**Crystals of space group Cm that contain nitrogen and their calculated volume per atom and density**

The table below lists the volume per atom and density of 9 crystals of space group Cm that contain nitrogen, calculated with PET-OMAD-S in UPET 0.3.1. The mean atomic mass listed in the table is not a result of the calculations but follows directly from the chemical formula.

| crystal | mean atomic mass (u) | volume per atom (Å³) | density (g/cm³) |
|---|---|---|---|
| Al2B3P4N | 22.4 | 15.27 | 2.4 |
| Al2GaPN2 | 30.4 | 13.38 | 3.8 |
| AlGa2N3 | 34.7 | 11.08 | 5.2 |
| Ga6As4PN | 63.6 | 20.06 | 5.3 |
| Y2Sc3InN6 | 42.6 | 12.46 | 5.7 |
| SiGe3Sn2N8 | 42.5 | 10.75 | 6.6 |
| TaNb3VN5 | 58.1 | 10.25 | 9.4 |
| Zr3Hf3SiC2N3 | 75.3 | 13.11 | 9.5 |
| TaNbCN | 75.0 | 10.95 | 11.4 |

Of the crystals in the table, TaNbCN has the highest density (11.4 g/cm³) and Al2B3P4N the lowest (2.4 g/cm³). In most cases, a higher density is accompanied by a higher mean atomic mass. The tendency does not hold for SiGe3Sn2N8 and Ga6As4PN. The density is 6.6 g/cm³ for SiGe3Sn2N8 and 5.3 g/cm³ for Ga6As4PN, but the mean atomic mass of SiGe3Sn2N8, 42.5 u, is lower than the 63.6 u of Ga6As4PN. Although the atoms of Ga6As4PN are heavier, it is the less dense of the two. This is because they occupy more space, with a volume per atom of 20.06 Å³ against 10.75 Å³ for SiGe3Sn2N8. Since density is the mean atomic mass divided by the volume per atom, the additional volume more than compensates for the greater mass. Separating the 3 crystals that contain aluminium from the remainder gives mean values of the density of 3.8 g/cm³ and 8.0 g/cm³, respectively. Whether each of these crystals can actually be prepared is not determined by calculations of this type, and several exist only on paper.